I calculated the density and mean nearest-neighbour distance of 7 crystals that contain phosphorus with PBE, using Quantum ESPRESSO 7.5, and the table lists the results. I did not calculate the mean atomic mass: it follows from the formula alone. Volumes from PBE are usually a little above the measured values, so the densities are a little too low.

| crystal | structure | density (g/cm³) | mean nearest-neighbour distance (Å) | mean atomic mass (u) |
|---|---|---|---|---|
| Ga5As2P3 | I-4m2 | 4.477 | 2.41 | 59.14 |
| Zn2SiGeP4 | I-4 | 3.712 | 2.31 | 44.42 |
| RbNiP3O9 | R3 | 2.858 | 1.67 | 27.22 |
| Al3SbAs2P2 | Fmm2 | 3.546 | 2.44 | 51.81 |
| HfP2 | P6/mmm | 8.194 | 2.56 | 80.15 |
| AlPO4 | P2_1 | 2.088 | 1.57 | 20.33 |
| CoP2O6 | C2/c | 3.389 | 1.59 | 24.10 |

On the whole, the mean atomic mass is higher where the mean nearest-neighbour distance is larger. Al3SbAs2P2 has a larger mean nearest-neighbour distance than Ga5As2P3 (2.44 Å against 2.41 Å), yet its mean atomic mass is lower: 51.81 u against 59.14 u. I find the largest mean nearest-neighbour distance for HfP2 and the smallest for AlPO4, at 2.56 Å and 1.57 Å respectively.